Listed: minimum direct gap and mean nearest-neighbour distance of 11 films that contain selenium, computed with PBE in Quantum ESPRESSO.

| crystal | crystal structure | film | minimum direct gap (eV) | mean nearest-neighbour distance (Å) |
|---|---|---|---|---|
| LaCuSeO(100) | P4/nmm | 4.1 Å | 1.1 | 2.35 |
| Zn5TeSe2S2(100) | I-4m2 | 4.0 Å | 1.8 | 2.36 |
| MgZn4Se4S(11-20) | R3m | 4.0 Å | 2.4 | 2.38 |
| ZnSe(110) | zinc blende | 10.1 Å | 1.7 | 2.44 |
| Zn4CdSe5(11-20) | R3m | 6.2 Å | 1.8 | 2.45 |
| HfTiSe4(010) | P2_1/m | 7.7 Å | 0.9 | 2.47 |
| NaBiSeS(11-20) | R3m | 6.2 Å | 0.8 | 2.69 |
| SnPb2Se2S(11-20) | P3m1 | 6.5 Å | 0.8 | 2.70 |
| Cd4Te3Se(010) | Cm | 6.9 Å | 1.7 | 2.74 |
| Pb6SeS5(10-10) | P-3m1 | 11.1 Å | 0.9 | 2.79 |
| Pb3SeS2(100) | C2/m | 19.3 Å | 0.5 | 2.87 |

Where the minimum direct gap is larger, the mean nearest-neighbour distance is usually smaller. The trend is not followed by Zn4CdSe5(11-20) and LaCuSeO(100). The minimum direct gap of Zn4CdSe5(11-20) is larger (1.8 eV, against 1.1 eV for LaCuSeO(100)), while the mean nearest-neighbour distance of Zn4CdSe5(11-20), at 2.45 Å, is larger than the 2.35 Å of LaCuSeO(100). Averaged over the 4 crystals that contain zinc, the minimum direct gap is 1.9 eV. Over the remaining crystals it is 1.0 eV.